**Results for films with (11-20) faces: band gap, electron affinity, ionisation energy and surface energy**

This table holds the calculated band gap, electron affinity, ionisation energy and surface energy of 11 films with (11-20) faces. The calculations were done in VASP at the PBE level.

| crystal | crystal structure | film | band gap (eV) | electron affinity (eV) | ionisation energy (eV) | surface energy (J/m²) |
|---|---|---|---|---|---|---|
| CsK3Cl4(11-20) | R-3m | 11.6 Å | 4.23 | 1.421 | 5.7 | 0.218 |
| SrPbF4(11-20) | R-3m | 6.3 Å | 4.42 | 1.513 | 5.9 | 0.409 |
| SrCuP(11-20) | P6_3/mmc | 8.3 Å | 0.64 | 2.651 | 3.3 | 0.857 |
| RbKGeF6(11-20) | P3m1 | 8.8 Å | 5.26 | 2.695 | 8.0 | 0.303 |
| Na3Li3Bi2(11-20) | P-6m2 | 10.4 Å | 0.38 | 3.142 | 3.5 | 0.281 |
| ZnBeO2(11-20) | P3m1 | 5.9 Å | 2.54 | 3.584 | 6.1 | 0.464 |
| GaIn2Sb2As(11-20) | P3m1 | 4.5 Å | 1.15 | 3.772 | 4.9 | 0.306 |
| Ga3AlN4(11-20) | P3m1 | 4.8 Å | 1.33 | 4.175 | 5.5 | 1.852 |
| GeSn4C3(11-20) | P3m1 | 7.5 Å | 0.34 | 4.235 | 4.6 | 0.797 |
| ZnHgTeS(11-20) | R3m | 6.5 Å | 1.06 | 4.409 | 5.5 | 0.208 |
| MgCd2O3(11-20) | P3m1 | 8.7 Å | 0.91 | 4.572 | 5.5 | 0.739 |

In most cases, the crystal with the larger band gap also has the higher ionisation energy. An exception: SrCuP(11-20) has a band gap of 0.64 eV and GeSn4C3(11-20) one of 0.34 eV, so the band gap of SrCuP(11-20) is larger. Even so, the ionisation energy of SrCuP(11-20) (3.3 eV) is lower than that of GeSn4C3(11-20) (4.6 eV). The tendency also breaks down for GaIn2Sb2As(11-20) and MgCd2O3(11-20). Although GaIn2Sb2As(11-20) has a larger band gap than MgCd2O3(11-20), 1.15 eV versus 0.91 eV, its ionisation energy of 4.9 eV is lower than the 5.5 eV of MgCd2O3(11-20). RbKGeF6(11-20) has the highest ionisation energy of all entries (8.0 eV), while SrCuP(11-20) has the lowest (3.3 eV).